A table of product of resistivity and mean free path, density and Drude plasma energy for crystals that contain platinum

The values in the table are the product of resistivity and mean free path, density and Drude plasma energy of 6 crystals that contain platinum, each calculated with PBEsol in VASP.

\begin{tabular}{lrrr}
\hline
crystal & resistivity × mean free path (×10⁻¹⁶ Ω m²) & density (g/cm³) & Drude plasma energy (eV) \\
\hline
Nb2PtSi2 (Immm) & 18.81 & 9.625 & 3.54 \\
TiNbPtRu (P4mm) & 18.34 & 11.916 & 3.86 \\
Al3NiCuPt (P3m1) & 12.19 & 8.479 & 5.98 \\
CuPtMo2 (Pmm2) & 11.72 & 13.153 & 4.61 \\
Cu3Pt (P-6m2) & 7.89 & 12.741 & 7.35 \\
AgPt2 (I4/mmm) & 6.45 & 17.808 & 6.02 \\
\hline
\end{tabular}

Among these crystals, AgPt2 had the highest density, at 17.808 g/cm³, and Al3NiCuPt the lowest, at 8.479 g/cm³. Crystals with a larger product of resistivity and mean free path mostly had a lower density. A counterexample came from Nb2PtSi2 and Al3NiCuPt: with 18.81 ×10⁻¹⁶ Ω m² the product of resistivity and mean free path of Nb2PtSi2 was larger than the 12.19 ×10⁻¹⁶ Ω m² of Al3NiCuPt, but its density of 9.625 g/cm³ was higher than 8.479 g/cm³.